The table below lists the effective hole mass and lattice parameter a of 7 crystals of space group Fmm2 that contain sulfur, all calculated with r2SCAN in the unnamed plane-wave code.

| crystal | hole mass (mₑ) | a (Å) |
|---|---|---|
| Li3PSe2S2 | 1.321 | 8.8044 |
| Tl4Se3S | 0.495 | 7.0378 |
| Na3PSe2S2 | 0.788 | 9.6003 |
| Cu2HgSiSe2S2 | 0.390 | 7.9193 |
| CdCu2SiSe2S2 | 0.458 | 7.8897 |
| Zn2AlAgSe2S2 | 0.931 | 7.9880 |
| K3PSe2S2 | 1.263 | 10.0522 |

The lattice parameter a ranges from 7.0378 Å for Tl4Se3S up to 10.0522 Å for K3PSe2S2. On the whole, the lattice parameter a goes up with the effective hole mass: where the effective hole mass is larger, the lattice parameter a is mostly larger too. Compare Tl4Se3S with Cu2HgSiSe2S2: the effective hole mass is 0.495 mₑ for Tl4Se3S and 0.390 mₑ for Cu2HgSiSe2S2, so Tl4Se3S has the larger effective hole mass. Even so, its lattice parameter a of 7.0378 Å is smaller than the 7.9193 Å of Cu2HgSiSe2S2.